# Calculated density of states near the Fermi level and formation energy for crystals of space group P4/mbm

Calculated density of states near the Fermi level and formation energy for 11 crystals of space group P4/mbm (PBEsol, Quantum ESPRESSO). Unlike the other columns, the mean atomic mass follows from the formula alone.

```json
[
  {"crystal": "Y3Au2", "DOS within 0.2 eV of the Fermi level (states/eV per atom)": 1.2, "mean atomic mass (u)": 132, "formation energy (eV/atom)": -0.7190},
  {"crystal": "Zr3Ga2", "DOS within 0.2 eV of the Fermi level (states/eV per atom)": 1.1, "mean atomic mass (u)": 83, "formation energy (eV/atom)": -0.5897},
  {"crystal": "CoRe2B2", "DOS within 0.2 eV of the Fermi level (states/eV per atom)": 0.6, "mean atomic mass (u)": 91, "formation energy (eV/atom)": -0.2984},
  {"crystal": "Nb2MnB2", "DOS within 0.2 eV of the Fermi level (states/eV per atom)": 0.5, "mean atomic mass (u)": 52, "formation energy (eV/atom)": -0.6938},
  {"crystal": "MnW2B2", "DOS within 0.2 eV of the Fermi level (states/eV per atom)": 0.5, "mean atomic mass (u)": 89, "formation energy (eV/atom)": -0.4563},
  {"crystal": "Zr2TaSi2", "DOS within 0.2 eV of the Fermi level (states/eV per atom)": 0.4, "mean atomic mass (u)": 84, "formation energy (eV/atom)": -0.9066},
  {"crystal": "Zr2WSi2", "DOS within 0.2 eV of the Fermi level (states/eV per atom)": 0.3, "mean atomic mass (u)": 84, "formation energy (eV/atom)": -0.8090},
  {"crystal": "SrNbO3", "DOS within 0.2 eV of the Fermi level (states/eV per atom)": 0.2, "mean atomic mass (u)": 46, "formation energy (eV/atom)": -2.9560},
  {"crystal": "LaB2C2", "DOS within 0.2 eV of the Fermi level (states/eV per atom)": 0.2, "mean atomic mass (u)": 37, "formation energy (eV/atom)": -0.4745},
  {"crystal": "YB2C2", "DOS within 0.2 eV of the Fermi level (states/eV per atom)": 0.2, "mean atomic mass (u)": 27, "formation energy (eV/atom)": -0.5033},
  {"crystal": "ScB2C2", "DOS within 0.2 eV of the Fermi level (states/eV per atom)": 0.2, "mean atomic mass (u)": 18, "formation energy (eV/atom)": -0.4293}
]
```

There is a general tendency here for a higher density of states near the Fermi level to go with a higher mean atomic mass. The trend fails for Zr3Ga2 and MnW2B2. Although the density of states near the Fermi level of Zr3Ga2 is higher (1.1 states/eV per atom, against 0.5 states/eV per atom), its mean atomic mass is lower, at 83 u against 89 u.